**Table of maximum zone-centre phonon frequency without LO shift and mean nearest-neighbour distance for crystals of two elements**

The table lists the maximum zone-centre phonon frequency without LO shift and mean nearest-neighbour distance of 6 crystals of two elements, calculated with RPBE in the unnamed code.

```
crystal  structure  max. phonon at Γ, no LO shift (cm⁻¹)  mean nearest-neighbour distance (Å)
ZrO2      P4_2/mnm                                 730.8                                 2.13
ZrO2        Pca2_1                                 688.7                                 2.08
ZrO2      I4_1/amd                                 573.7                                 2.10
NbN        WC type                                 505.0                                 2.25
ZrN      rock salt                                 463.2                                 2.31
AlAs      wurtzite                                 342.9                                 2.50
```

A higher maximum zone-centre phonon frequency without LO shift is, as a rule, accompanied by a smaller mean nearest-neighbour distance. ZrO2 (P4_2/mnm) departs from this pattern relative to ZrO2 (Pca2_1). Its maximum zone-centre phonon frequency without LO shift is higher, 730.8 cm⁻¹ against 688.7 cm⁻¹, while its mean nearest-neighbour distance is larger, 2.13 Å against 2.08 Å. The mean nearest-neighbour distance is largest for AlAs (2.50 Å) and smallest for ZrO2 (Pca2_1) (2.08 Å).